Calculated density and volume per atom of elemental crystals

Here you will find 8 elemental crystals with their density and volume per atom, each value calculated using revPBE+D4 as implemented in GPAW.

```
crystal	density (g/cm³)	volume per atom (Å³)
Ge (I4_1/amd)	6.59	18.29
As (P6/mmm)	5.20	23.95
Cu (fcc)	9.30	11.35
Au (fcc)	18.80	17.40
Sn (diamond)	5.61	35.15
Ti (bcc)	4.66	17.07
B (P4/mmm)	2.02	8.88
Se (P3_121)	5.63	23.27
```

At 18.80 g/cm³, Au tops the table in density, while B sits at the bottom with 2.02 g/cm³. There is no clear trend linking the volume per atom to the density in this set.

The density follows directly from two numbers, the mean atomic mass and the volume per atom. Their ratio, in u per Å³, times 1.6605 is the density in g/cm³. A similar volume per atom does not guarantee a similar density. Compare Au (17.40 Å³, 18.80 g/cm³) with Ti (17.07 Å³, 4.66 g/cm³).